**Crystals that contain selenium and their volume per atom and density**

We calculated the volume per atom and density of 11 crystals that contain selenium with PBE+D3(BJ), using the unnamed code. The results are given in the table. The column for mean atomic mass is derived from the formula alone.

```
crystal	structure	volume per atom (Å³)	density (g/cm³)	mean atomic mass (u)
ReSeS	P6_3mc	17.87	9.207	99
Ta3VSeS7	P3m1	18.10	6.860	75
NbW3Se2S6	P3m1	18.25	7.540	83
Pt2TeSeS2	P3m1	20.03	9.131	110
TaNbSe2S2	P3m1	20.15	6.812	83
TaSeS	P2/m	20.33	7.951	97
NbInSe2S2	Pm	22.94	5.186	72
Ga3Ag3TeSe5	Cm	24.45	5.973	88
ZrHf2Te3Se3	P3m1	26.56	7.418	119
Sb4Te2SeS3	Pm	26.65	5.716	92
Sb2TeSeS	P2/m	27.10	5.909	96
```

Where the volume per atom is larger, the density is usually lower. TaSeS and Ta3VSeS7 go against this tendency. The volume per atom of TaSeS is larger (20.33 Å³ against 18.10 Å³), yet its density is higher (7.951 g/cm³ against 6.860 g/cm³).

TaSeS has a larger volume per atom than Ta3VSeS7 but is still denser. The reason is the mass of its atoms. Their mean mass is 97 u, compared with 75 u for Ta3VSeS7. At 27.10 Å³, the volume per atom of Sb2TeSeS is the largest in the set. The volume per atom of ReSeS is the smallest, at 17.87 Å³.